# Table of elastic constant C13, elastic constant C11, Young's modulus and Poisson's ratio for crystals of three elements

The following elastic constant C13, elastic constant C11, Young's modulus and Poisson's ratio of 7 crystals of three elements were calculated with UPET 0.3.1 at the PET-OMat-S level.

\begin{tabular}{lrrrrr}
\hline
crystal & structure & C13 (GPa) & C11 (GPa) & Young's modulus (GPa) & Poisson's ratio \\
\hline
HfTi2C3 & P-3m1 & 139.0 & 457.2 & 397.9 & 0.228 \\
YInN2 & P3m1 & 86.1 & 170.2 & 101.3 & 0.343 \\
LaAgSb2 & P4/nmm & 38.8 & 105.0 & 81.8 & 0.266 \\
CdPb3S4 & R-3m & 43.4 & 76.5 & 53.2 & 0.341 \\
Pb5Te4S & I4/mmm & 12.0 & 64.1 & 50.2 & 0.287 \\
LiCdSb & P6\_3mc & 7.8 & 59.7 & 36.7 & 0.272 \\
Hg3Te2S & P3m1 & 24.6 & 56.7 & 34.9 & 0.340 \\
\hline
\end{tabular}

The elastic constants C11 span 56.7 GPa (Hg3Te2S) to 457.2 GPa (HfTi2C3). There is no crossing: the crystals fall in identical order by Young's modulus and by elastic constant C11. The 3 crystals that contain sulfur have a mean elastic constant C11 of 65.8 GPa, the others one of 198.0 GPa.